Calculated density, formation energy and mean nearest-neighbour distance for crystals of space group P4/mmm that contain arsenic

The following table gives calculated density, formation energy and mean nearest-neighbour distance for 13 crystals of space group P4/mmm that contain arsenic. The calculations used LDA and were carried out with VASP. Unlike the other columns, the mean atomic mass is obtained from the formula alone.

| crystal | mean atomic mass (u) | density (g/cm³) | formation energy (eV/atom) | mean nearest-neighbour distance (Å) |
|---|---|---|---|---|
| Li5TiAs2N | 27.38 | 3.492 | -0.84 | 2.17 |
| Li5ZrAs2N | 32.20 | 3.675 | -0.87 | 2.22 |
| Li5MoAs2N | 32.72 | 4.229 | -0.60 | 2.18 |
| Li5HfAs2N | 41.89 | 4.890 | -0.88 | 2.21 |
| Mg4As2Se | 46.58 | 3.518 | -0.53 | 2.66 |
| Al5Sb4As | 69.69 | 5.620 | 0.15 | 2.96 |
| InPb2AsO6 | 70.01 | 9.238 | -1.45 | 2.08 |
| Mg2PbAsBr3 | 81.49 | 5.166 | -1.02 | 2.83 |
| Ga5Sb4As | 91.06 | 7.176 | 0.14 | 2.94 |
| CsCd4As3 | 100.91 | 6.515 | -0.23 | 2.82 |
| CsSn4As3 | 104.06 | 5.705 | -0.06 | 2.98 |
| In5Sb4As | 113.61 | 7.684 | 0.09 | 3.15 |
| CsHg4As3 | 145.00 | 9.427 | -0.05 | 2.88 |

- Within the table, the mean nearest-neighbour distance is largest for In5Sb4As, at 3.15 Å, and smallest for InPb2AsO6, at 2.08 Å.
- A larger mean nearest-neighbour distance goes, for most of the crystals, with a higher formation energy.
- The tendency does not hold for Mg2PbAsBr3 and Li5MoAs2N. Although the mean nearest-neighbour distance of Mg2PbAsBr3 is larger (2.83 Å compared with 2.18 Å), its formation energy, -1.02 eV/atom, is lower than that of Li5MoAs2N, -0.60 eV/atom.
- Along the series Al5Sb4As 2.96 Å, Ga5Sb4As 2.94 Å, In5Sb4As 3.15 Å, in which one element is replaced by the next one down its group, the mean nearest-neighbour distance does not change monotonically.

Densities calculated with LDA are usually slightly too high, because the volumes it gives are slightly smaller than measured.